Calculated density of states near the Fermi level, change in volume per atom, distance to the site's neighbours and substitution energy of point defects in crystals that contain nickel

For 15 point defects in crystals that contain nickel, the table gives density of states near the Fermi level, change in volume per atom, distance to the site's neighbours and substitution energy as calculated with PBEsol in the unnamed code.

| crystal | crystal structure | defect | DOS within 0.4 eV of the Fermi level (states/eV per atom) | change in volume (%) | mean distance to neighbours (Å) | substitution energy (eV) |
|---|---|---|---|---|---|---|
| Ni4Pt4Si5Ge3 | Pm | Co-doped, cell of 32 atoms | 0.275 | −0.293 | 2.5475 | −0.2 |
| Ta2Ni3 | P4/nmm | Nb-doped, cell of 40 atoms | 0.532 | 0.036 | 2.5779 | 0.3 |
| FeNi | R-3m | Zn-doped, cell of 32 atoms | 1.072 | 0.717 | 2.5084 | 0.0 |
| CaZnNiP2 | I-4m2 | Fe-doped, cell of 25 atoms | 0.434 | 0.032 | 2.2783 | 0.3 |
| FeNi3 | Cu3Au type | Re-doped, cell of 32 atoms | 0.945 | 1.151 | 2.5024 | 0.7 |
| SrNi2Ge | P6_3/mmc | Pd-doped, cell of 32 atoms | 0.606 | 0.988 | 2.5263 | −0.3 |
| NbAl5Ni2 | I4/mmm | Co-doped, cell of 32 atoms | 0.326 | −0.249 | 2.5553 | 0.0 |
| Co3NiSi3Ge | R3 | Ga-doped, cell of 32 atoms | 0.327 | −0.072 | 2.5688 | −0.5 |
| Ni9Sn2Sb | P4/mmm | Au-doped, cell of 48 atoms | 0.606 | 1.407 | 2.6794 | 0.9 |
| Ni2Pd2SiGe3 | Pm | Al-doped, cell of 32 atoms | 0.317 | 0.261 | 2.5728 | −0.3 |
| Al6Ni2CuPt | P3m1 | Si-doped, cell of 30 atoms | 0.212 | −0.679 | 2.3948 | 0.3 |
| Ni3Cu3Sn2 | Pmm2 | Pt-doped, cell of 32 atoms | 0.528 | 0.983 | 2.6958 | −0.6 |
| NiB | Cmcm | Co-doped, cell of 24 atoms | 0.319 | −0.315 | 2.1078 | −0.4 |
| Ni2Ge | P6_3/mmc | Ga-doped, cell of 36 atoms | 0.572 | −0.032 | 2.5179 | −0.2 |
| Ca2NiH4 | Cmmm | Cd-doped, cell of 28 atoms | 0.272 | −1.067 | 2.6411 | 1.4 |

Zn-doped FeNi has the highest density of states near the Fermi level, 1.072 states/eV per atom, and Si-doped Al6Ni2CuPt the lowest, 0.212 states/eV per atom. A larger change in volume per atom tends to go with a higher density of states near the Fermi level. Al-doped Ni2Pd2SiGe3 and Ga-doped Co3NiSi3Ge run against this: Al-doped Ni2Pd2SiGe3 has the larger change in volume per atom (0.261 % against −0.072 %), yet its density of states near the Fermi level is lower (0.317 states/eV per atom against 0.327 states/eV per atom). The 3 crystals that contain silicon have a mean density of states near the Fermi level of 0.306 states/eV per atom, the others one of 0.535 states/eV per atom. Defect energies are for neutral defects, with atoms exchanged with the pure elements.